Set: 8 point defects in crystals that contain lithium. Quantities: maximum atomic spin moment, distance to the site's neighbours and change in volume per atom. Source: r2SCAN calculations in VASP.

```
crystal   crystal structure                      defect  max. spin moment of an atom (μB)  mean distance to neighbours (Å)  change in volume (%)
Li2S           antifluorite  Cd-doped, cell of 48 atoms                              0.23                            2.721                 2.943
LiTaO3                  R3c  Se-doped, cell of 40 atoms                              0.46                            2.522                 3.176
LiHS                 Pmc2_1  Br-doped, cell of 24 atoms                              0.34                            2.510                 1.663
Li2O           antifluorite  As-doped, cell of 48 atoms                              0.34                            2.312                 6.889
Li3TaO4               I-43m  Zn-doped, cell of 32 atoms                              0.41                            2.137                 0.996
LiF               rock salt   O-doped, cell of 54 atoms                              0.71                            2.016                 0.517
SrLiTiH6              F-43m  Zn-doped, cell of 36 atoms                              0.97                            1.845                -1.177
LiV2O5                 Pnma  Ti-doped, cell of 32 atoms                              0.94                            1.730                 0.195
```

Of all entries, As-doped Li2O shows the largest change in volume per atom, 6.889 %. At the other end is Zn-doped SrLiTiH6, with -1.177 %. A larger change in volume per atom usually goes with a larger distance to the site's neighbours in this table. Compare As-doped Li2O and Cd-doped Li2S. As-doped Li2O has the larger change in volume per atom, 6.889 % against 2.943 %. Its distance to the site's neighbours, 2.312 Å, is still smaller than the 2.721 Å of Cd-doped Li2S.